### Table of lattice parameter b, formation energy and mean nearest-neighbour distance for crystals of space group Pm that contain tellurium

This entry collects 8 crystals of space group Pm that contain tellurium. For each one I list the lattice parameter b, formation energy and mean nearest-neighbour distance, calculated in the unnamed code at the rVV10 level. These calculations don't tell me whether all of these crystals can actually be made. Some exist only on paper.

| crystal | b (Å) | formation energy (eV/atom) | mean nearest-neighbour distance (Å) |
|---|---|---|---|
| Ge4Te2SeS | 4.06 | -0.1837 | 2.6105 |
| Mn2Ge2TeSe2S | 3.95 | -0.1863 | 2.6380 |
| VMo3Te8 | 3.56 | -0.1908 | 2.7588 |
| ZrWMo2Te8 | 3.59 | -0.2228 | 2.8060 |
| HfMo3Te8 | 3.58 | -0.2462 | 2.8015 |
| Mo4Te5Se3 | 3.47 | -0.2724 | 2.6975 |
| Sn4Te2SeS | 4.34 | -0.3826 | 2.8118 |
| Pb4Te2SeS | 4.50 | -0.4706 | 3.0084 |

On the whole the mean nearest-neighbour distance falls as the formation energy rises, with some exceptions. I note ZrWMo2Te8 as an exception. Against Mo4Te5Se3, it has the higher formation energy (-0.2228 eV/atom against -0.2724 eV/atom), while its mean nearest-neighbour distance is larger (2.8060 Å against 2.6975 Å).

I followed one element down its group: Ge4Te2SeS 2.6105 Å, Sn4Te2SeS 2.8118 Å, Pb4Te2SeS 3.0084 Å. The mean nearest-neighbour distance rises at every step. Pb4Te2SeS has the largest mean nearest-neighbour distance in the table (3.0084 Å), and Ge4Te2SeS has the smallest mean nearest-neighbour distance (2.6105 Å).